## Minimum direct gaps in a set of crystals that contain titanium

Below you'll find minimum direct gaps of 11 crystals that contain titanium, as calculated with RPBE in Quantum ESPRESSO 7.5. Structures came from an earlier relaxation with PBE. The column for mean atomic mass doesn't depend on the calculations at all, only on the formula.

| crystal | mean atomic mass (u) | minimum direct gap (eV) |
|---|---|---|
| KYTi2O6 (Amm2) | 31.97 | 2.9 |
| ZrTiO4 (Cmmm) | 33.85 | 2.3 |
| KLaTi2O6 (Amm2) | 36.97 | 2.6 |
| ZrHfTiSiO8 (I-4m2) | 39.47 | 3.7 |
| ScTiTaO6 (P4_2nm) | 41.09 | 2.4 |
| BaSrTi2O6 (P4/mmm) | 41.67 | 2.0 |
| Sr2TiSnO6 (P4/mbm) | 43.78 | 2.0 |
| BaTiO3 (cubic perovskite) | 46.64 | 1.9 |
| Ba2ZrTiO6 (Fm-3m) | 50.97 | 2.4 |
| BaTi2PbO6 (P4/mmm) | 53.63 | 2.0 |
| PbTiO3 (cubic perovskite) | 60.61 | 1.7 |

Crystals with a higher mean atomic mass mostly have a smaller minimum direct gap, though not in every case. Not every crystal follows the trend. For Ba2ZrTiO6 the mean atomic mass is 50.97 u, higher than the 41.67 u of BaSrTi2O6, and still its minimum direct gap (2.4 eV) is larger than that of BaSrTi2O6 (2.0 eV). Another case that goes against the trend is ZrHfTiSiO8 versus ZrTiO4. ZrHfTiSiO8 has the higher mean atomic mass (39.47 u against 33.85 u), yet its minimum direct gap of 3.7 eV is larger than the 2.3 eV of ZrTiO4.